## Computed values of lattice parameter c, longitudinal speed of sound and Poisson's ratio for crystals of the NiAs type

Every value in the table below is a calculated one: SevenNet 0.13.0 was used with SevenNet-l3i5 to obtain the lattice parameter c, longitudinal speed of sound and Poisson's ratio of 6 crystals of the NiAs type.

| crystal | c (Å) | longitudinal speed of sound (km/s) | Poisson's ratio |
|---|---|---|---|
| InP | 6.603 | 3.93 | 0.4051 |
| TaAs | 7.020 | 4.78 | 0.3052 |
| SiSn | 6.956 | 3.55 | 0.3856 |
| CoAs | 5.035 | 5.46 | 0.3424 |
| ScN | 5.533 | 9.09 | 0.2567 |
| CuIr | 8.657 | 4.64 | 0.3603 |

Of all the crystals in the table, ScN has the highest longitudinal speed of sound, at 9.09 km/s, and SiSn the lowest longitudinal speed of sound, at 3.55 km/s. If you sort the table by longitudinal speed of sound, you will find that a higher longitudinal speed of sound generally means a lower Poisson's ratio. InP and SiSn are an example that does not fit. Although the longitudinal speed of sound of InP is higher (3.93 km/s, versus 3.55 km/s for SiSn), its Poisson's ratio is higher (0.4051, versus 0.3856).